# Overview of refractive index, maximum zone-centre phonon frequency without LO shift, static permittivity and Poisson's ratio in crystals of space group Cm

Each row below is one of 6 crystals of space group Cm, with its refractive index, maximum zone-centre phonon frequency without LO shift, static permittivity and Poisson's ratio as calculated by VASP 6.6.1 using PBE+D3(BJ).

| crystal | long-wavelength refractive index | max. phonon at Γ, no LO shift (cm⁻¹) | static relative permittivity | Poisson's ratio |
|---|---|---|---|---|
| WMo3S8 | 3.563 | 467.23 | 13 | 0.2033 |
| WMoSe3S | 3.685 | 398.31 | 14 | 0.2043 |
| BeSnS2 | 2.929 | 562.17 | 16 | 0.2384 |
| AlB2PN2 | 2.430 | 1379.48 | 10 | 0.2421 |
| ZnSnS2 | 3.235 | 304.89 | 20 | 0.2541 |
| WMoO4 | 3.057 | 709.63 | 11 | 0.2625 |

The static permittivity spans from 10 for AlB2PN2 up to 20 for ZnSnS2. Looking at static permittivity and maximum zone-centre phonon frequency without LO shift side by side, most crystals with a higher static permittivity show a lower maximum zone-centre phonon frequency without LO shift. An example that goes the other way: the static permittivity of BeSnS2 (16) is higher than that of WMo3S8 (13), and still BeSnS2 has a higher maximum zone-centre phonon frequency without LO shift, 562.17 cm⁻¹ compared with 467.23 cm⁻¹.